For 10 sheets that contain selenium, the mean nearest-neighbour distance, energy above the bulk and layer spacing were computed with PET-OMat-S+D3(BJ) using UPET, and the results are collected in the following table.

| crystal | form | mean nearest-neighbour distance (Å) | energy above the bulk (J/m²) | layer spacing (Å) |
|---|---|---|---|---|
| SnSb2Te2Se2 | 2 layers | 2.9265 | 0.47 | 13.44 |
| Hf2Se3S | 3 layers | 2.6111 | 0.43 | 6.04 |
| HfSeS | 5 layers | 2.5826 | 0.43 | 5.92 |
| SbAsTeSe2 | 2 layers | 2.7795 | 0.39 | 9.37 |
| Re3Te2Se2Br | 2 layers | 2.5731 | 0.38 | 8.80 |
| MgPSe3 | 2 layers | 2.3129 | 0.33 | 6.67 |
| Ga2InSe3 | 2 layers | 2.5200 | 0.31 | 8.08 |
| GaIn3Se4 | 2 layers | 2.5901 | 0.30 | 8.31 |
| Ga3Se2S | 2 layers | 2.4097 | 0.29 | 7.89 |
| Al2TeSe | 2 layers | 2.5538 | 0.28 | 8.28 |

In general, the energy above the bulk is higher where the mean nearest-neighbour distance is larger. Compare Al2TeSe and MgPSe3: the mean nearest-neighbour distance is larger for Al2TeSe (2.5538 Å against 2.3129 Å), whereas the energy above the bulk of Al2TeSe is lower (0.28 J/m² against 0.33 J/m²). This does not follow the tendency.